# Worked example: band gap, density and mean nearest-neighbour distance of crystals of two elements

For this exercise we take 14 crystals of two elements and tabulate their band gap, density and mean nearest-neighbour distance, values that were calculated with PBE+D3(BJ) using SIESTA. The mean atomic mass is simply obtained from the formula of each crystal, not from the calculations.

```
crystal             band gap (eV)  density (g/cm³)  mean atomic mass (u)  mean nearest-neighbour distance (Å)
Bi2Se3 (Pnma)                0.84              7.7                   131                                2.849
InSb (zinc blende)           0.00              5.5                   118                                2.847
HgSe (zinc blende)           0.00              7.8                   140                                2.679
CdSe (wurtzite)              0.74              5.5                    96                                2.665
InAs (wurtzite)              0.00              5.5                    95                                2.654
CdSe (zinc blende)           0.71              5.6                    96                                2.638
CdS (zinc blende)            1.28              4.7                    72                                2.542
CuCl (wurtzite)              1.07              4.2                    49                                2.307
Sn3N4 (P6_3/m)               0.00              5.7                    59                                2.059
MgF2 (rutile)                6.83              3.1                    21                                1.995
MgH2 (rutile)                3.66              1.5                     9                                1.910
SiC (wurtzite)               2.30              3.2                    20                                1.889
Si3N4 (Fd-3m)                3.33              4.0                    20                                1.810
SiO2 (I4_1/amd)              5.78              3.8                    20                                1.770
```

The density ranges from 1.5 g/cm³ for MgH2 up to 7.8 g/cm³ for HgSe. The mean atomic mass and the density tend to rise together: where the mean atomic mass is higher, the density is usually higher too. InSb and Sn3N4 go against this tendency. InSb has the higher mean atomic mass (118 u against 59 u), yet its density is lower: 5.5 g/cm³ against 5.7 g/cm³. Likewise, MgF2 has a higher mean atomic mass than Si3N4 (21 u versus 20 u), but its density is lower, with 3.1 g/cm³ for MgF2 compared with 4.0 g/cm³ for Si3N4. One might expect MgF2, with its heavier atoms, to be the denser crystal. Its atoms, however, occupy more space, with a volume per atom of 11.187 Å³ compared with 8.349 Å³ for Si3N4. Density is the mean atomic mass divided by the volume per atom, and here the larger volume wins, so MgF2 is the less dense. Among the crystals, 4 contain selenium. Their mean density is 6.7 g/cm³, against 4.1 g/cm³ for the others.